For 11 crystals of three elements we computed the band gap, formation energy and volume per atom at the BLYP+D3(BJ) level in SIESTA 5.4.2. The results are given in the following table. The mean atomic mass column is derived from the formula alone and is not part of the computed results.

```
crystal,structure,band gap (eV),formation energy (eV/atom),mean atomic mass (u),volume per atom (Å³)
ZnSiO3,R3c,3.773,-2.2278,28.3,8.609
CdSiO3,R-3c,2.501,-2.0617,37.7,9.512
SrCaH4,Pmc2_1,3.390,-0.8726,22.0,12.655
Ag3PS4,I-42m,1.136,-0.2625,60.4,21.718
Mg2PI,R-3m,0.898,-1.1117,51.6,22.864
MgHg4S5,I-4m2,0.327,-0.8012,98.7,24.907
Ca2PI,R-3m,1.653,-1.9052,59.5,28.125
In3As2P,Cmc2_1,0.000,-0.2232,87.5,28.150
Sr2PI,R-3m,1.747,-1.9268,83.3,33.449
MgHg4Te5,I-4m2,0.222,-0.2416,146.5,33.807
Ba2PI,R-3m,1.566,-1.9129,108.1,39.758
```

On the whole, the formation energy goes down as the band gap goes up: where the band gap is larger, the formation energy is mostly lower. For SrCaH4 against Ba2PI it works the other way: the larger band gap belongs to SrCaH4 (3.390 eV against 1.566 eV), but the formation energy of SrCaH4 is higher (−0.8726 eV/atom against −1.9129 eV/atom). For the series Mg2PI 0.898 eV, Ca2PI 1.653 eV, Sr2PI 1.747 eV, Ba2PI 1.566 eV, going down the group does not move the band gap consistently up or down. Of all the crystals listed, ZnSiO3 has the largest band gap at 3.773 eV, while In3As2P has the smallest at 0.000 eV.